**Results for crystals of two elements: bulk modulus, shortest interatomic distance and volume per atom**

This section reports bulk modulus, shortest interatomic distance and volume per atom of 9 crystals of two elements, computed with r2SCAN in the unnamed code.

```
crystal,bulk modulus (GPa),shortest distance (Å),volume per atom (Å³)
TiSi2 (Fddd),147,2.520,13.97
BaS3 (P-42_1m),38,2.078,25.19
NbP (I4_1md),194,2.540,15.96
InN (wurtzite),140,2.161,15.59
MoP (P-6m2),226,2.453,14.42
TaN (P-6m2),360,2.226,10.77
ZrSi2 (Cmcm),127,2.393,16.75
Ga2O3 (corundum),234,1.925,9.64
TiAl3 (I4/mmm),116,2.704,15.65
```

In this table the shortest interatomic distance is largest for TiAl3 and smallest for Ga2O3, with values of 2.704 Å and 1.925 Å. Within this set, the volume per atom does not follow the shortest interatomic distance in any evident way.